# Calculated surface energy, mean nearest-neighbour distance and work function for films with (001) faces

This table covers 19 films with (001) faces. For each, the surface energy, mean nearest-neighbour distance and work function were computed with PBE. VASP 6.6.1 was used.

```
crystal        crystal structure    film  surface energy (J/m²)  mean nearest-neighbour distance (Å)  work function (eV)
NiS2(001)                   Pnma   8.3 Å                    0.3                                2.173               5.082
In(001)                      bcc  11.4 Å                    0.4                                3.266               3.760
AuSn4(001)                  Ccce  10.0 Å                    0.4                                2.824               4.277
SrN2(001)                 I4/mmm  12.6 Å                    0.5                                1.657               2.919
PtSn4(001)                  Ccce  13.1 Å                    0.6                                2.735               4.200
Mg(001)                      fcc  20.3 Å                    0.7                                3.179               3.651
IrTe2(001)                  C2/m   9.0 Å                    0.7                                2.604               4.456
PdSi(001)                 P4/nmm  20.1 Å                    0.9                                2.464               4.030
Ga4Ni3(001)                 C2/m  13.9 Å                    1.1                                2.414               4.344
Al2CuAg2(001)               Immm  20.4 Å                    1.2                                2.668               4.169
RhRuO4(001)               P2_1/c   7.7 Å                    1.3                                1.920               5.428
HfN(001)               rock salt  11.4 Å                    1.4                                2.223               2.284
HfSi2(001)                  Cmcm   3.7 Å                    1.6                                2.500               4.278
ZrC(001)               rock salt   4.7 Å                    1.6                                2.211               3.121
TiTa2Si6(001)               C222  19.8 Å                    2.4                                2.577               4.128
Fe(001)                      bcc  12.7 Å                    2.5                                2.443               3.874
TiCoSi(001)                 Pnma  13.8 Å                    2.7                                2.369               3.738
Mo(001)                      bcc   6.3 Å                    3.2                                2.612               3.843
ZrTa2C3(001)                Immm  19.3 Å                    3.6                                2.232               4.219
```

Between surface energy and mean nearest-neighbour distance, no clear connection appears in this table. The surface energy ranges from 0.3 J/m² for NiS2(001) to 3.6 J/m² for ZrTa2C3(001).